For 16 crystals that contain molybdenum we calculated the density, mean nearest-neighbour distance and formation energy with r2SCAN+D3(BJ), running GPAW, and the results are summarised below. Unlike the other columns, the mean atomic mass comes straight from the formula rather than from the calculations.

\begin{tabular}{lrrrrr}
\hline
crystal & structure & density (g/cm³) & mean atomic mass (u) & mean nearest-neighbour distance (Å) & formation energy (eV/atom) \\
\hline
PtW2MoTe8 & Pm & 9.046 & 140.0 & 2.7005 & -0.15 \\
ReMoTe2Se2 & P3m1 & 8.441 & 115.9 & 2.5810 & -0.24 \\
ReWMo2P4I4 & Pm & 7.330 & 99.5 & 2.5036 & -0.02 \\
Mo2TeSe2S & Pm & 6.740 & 84.9 & 2.5171 & -0.71 \\
NbMoSe4 & P-3m1 & 6.586 & 84.1 & 2.5600 & -0.86 \\
W3MoSeS7 & P3m1 & 7.225 & 79.2 & 2.4139 & -0.98 \\
Mo2TeSeS2 & P3m1 & 6.346 & 77.1 & 2.4811 & -0.76 \\
WMoSeS3 & P3m1 & 6.810 & 75.8 & 2.4238 & -0.94 \\
TaMoSeS3 & P3m1 & 6.499 & 75.3 & 2.4547 & -1.10 \\
Mo4TeSe3S4 & Pm & 6.166 & 73.0 & 2.4579 & -0.84 \\
MoSeS & P3m1 & 6.005 & 69.0 & 2.4446 & -0.91 \\
MoSeS & P-6m2 & 6.006 & 69.0 & 2.4541 & -0.91 \\
NbW2MoS8 & Pmm2 & 6.192 & 67.8 & 2.4112 & -1.09 \\
NbW2MoS8 & P3m1 & 6.171 & 67.8 & 2.4188 & -1.08 \\
VReMo2S8 & Pmm2 & 5.490 & 57.1 & 2.3655 & -0.94 \\
TiMoS4 & Cm & 4.147 & 45.3 & 2.4009 & -1.17 \\
\hline
\end{tabular}

The mean nearest-neighbour distance ranges from 2.3655 Å for VReMo2S8 to 2.7005 Å for PtW2MoTe8. The mean nearest-neighbour distance generally follows the mean atomic mass: where one is higher, the other is usually larger. One exception is W3MoSeS7, whose mean atomic mass of 79.2 u is higher than the 73.0 u of Mo4TeSe3S4, whilst its mean nearest-neighbour distance, 2.4139 Å, is smaller than 2.4579 Å.